### Computed densities of states at the Fermi level of crystals of space group P4/mmm

Using r2SCAN in the unnamed code, we computed the densities of states at the Fermi level of 9 crystals of space group P4/mmm. The table summarizes these results. Structural relaxation preceded these calculations and used PBEsol. Unlike the other columns, the mean atomic mass comes from the formula.

```
crystal    mean atomic mass (u)  DOS at the Fermi level (states/eV per atom)
Ca2TiCrO6                    28                                        0.328
Ca2TiMoO6                    32                                        0.229
Ca2HfVO6                     41                                        0.189
CoRuSi4                      45                                        0.358
Mn4Co4CN                     48                                        0.714
Mn4Co4CO                     48                                        0.492
Fe4Co4CN                     49                                        0.701
Co4Ni4CN                     50                                        0.882
Fe2CoPd                      69                                        0.358
```

Crystals with a higher density of states at the Fermi level tend to have a higher mean atomic mass. The trend is not strict. Mn4Co4CN and Fe2CoPd run against this trend. Mn4Co4CN has the higher density of states at the Fermi level (0.714 states/eV per atom against 0.358 states/eV per atom). Yet its mean atomic mass is lower (48 u against 69 u). We separate the 3 crystals that contain nitrogen from the rest. Their mean density of states at the Fermi level is 0.766 states/eV per atom, against 0.326 states/eV per atom for the others. At 0.882 states/eV per atom, Co4Ni4CN shows the highest density of states at the Fermi level of the set. Ca2HfVO6 shows the lowest, with 0.189 states/eV per atom.